Calculated minimum optical phonon frequency, mean nearest-neighbour distance and maximum zone-centre phonon frequency without LO shift of crystals of the Cu3Au type

This page collects calculated minimum optical phonon frequency, mean nearest-neighbour distance and maximum zone-centre phonon frequency without LO shift for 10 crystals of the Cu3Au type. The calculations were carried out in UPET 0.3.1 at the PET-OMAD-S level.

```
crystal  min. optical phonon at Γ (cm⁻¹)  mean nearest-neighbour distance (Å)  max. phonon at Γ, no LO shift (cm⁻¹)
HgSb3                              -42.7                                3.309                                 96.76
Ag3Bi                               70.8                                3.026                                126.21
Zr3Hf                              108.2                                3.146                                144.67
NaHg3                               45.1                                3.201                                148.79
LuGa3                               41.8                                2.932                                179.98
AgPt3                              122.8                                2.784                                202.55
NiW3                               137.3                                2.732                                208.19
NiCu3                              177.4                                2.498                                266.56
Al3Ag                              114.0                                2.848                                274.11
LiAl3                              216.7                                2.828                                365.31
```

The mean nearest-neighbour distance of HgSb3, 3.309 Å, is the largest value in the table. At the other end, 2.498 Å is obtained for NiCu3. A tendency can be seen for the mean nearest-neighbour distance to be smaller in crystals whose minimum optical phonon frequency is higher. This does not hold for every pair. Zr3Hf has a higher minimum optical phonon frequency than LuGa3 (108.2 cm⁻¹ against 41.8 cm⁻¹), but a larger mean nearest-neighbour distance (3.146 Å against 2.932 Å).

Imaginary phonon frequencies are given as negative values in this table, and their presence indicates that the structure is not stable as it stands.